**Computed densities of states near the Fermi level, crystals of three elements**

For 6 crystals of three elements I calculated the densities of states near the Fermi level with PBE+SOC, using VASP 6.6.1. The results are in the table. The structures were relaxed beforehand with PBEsol, not with the method used here. The mean atomic mass needs no calculation beyond the formula itself.

```
crystal     structure  mean atomic mass (u)  DOS within 0.2 eV of the Fermi level (states/eV per atom)
InAgAu   half-Heusler                 139.9                                                        0.4
Ti2AuPd          Pmm2                  99.8                                                        1.1
LaRhGe3          I4mm                  91.9                                                        0.3
GeSn2C           Pmm2                  80.5                                                        0.3
GeSn2C            R3m                  80.5                                                        0.2
Si2Ge5C          P3m1                  53.9                                                        0.1
```

Ti2AuPd has the highest density of states near the Fermi level in the table, 1.1 states/eV per atom, and Si2Ge5C has the lowest density of states near the Fermi level, 0.1 states/eV per atom. On the whole, the density of states near the Fermi level is higher where the mean atomic mass is higher. InAgAu and Ti2AuPd go against this. InAgAu has the higher mean atomic mass of the two, 139.9 u compared with 99.8 u, but its density of states near the Fermi level, 0.4 states/eV per atom, is lower than the 1.1 states/eV per atom of Ti2AuPd. I split the table: the 3 crystals that contain carbon average 0.2 states/eV per atom in density of states near the Fermi level, the remaining ones 0.6 states/eV per atom.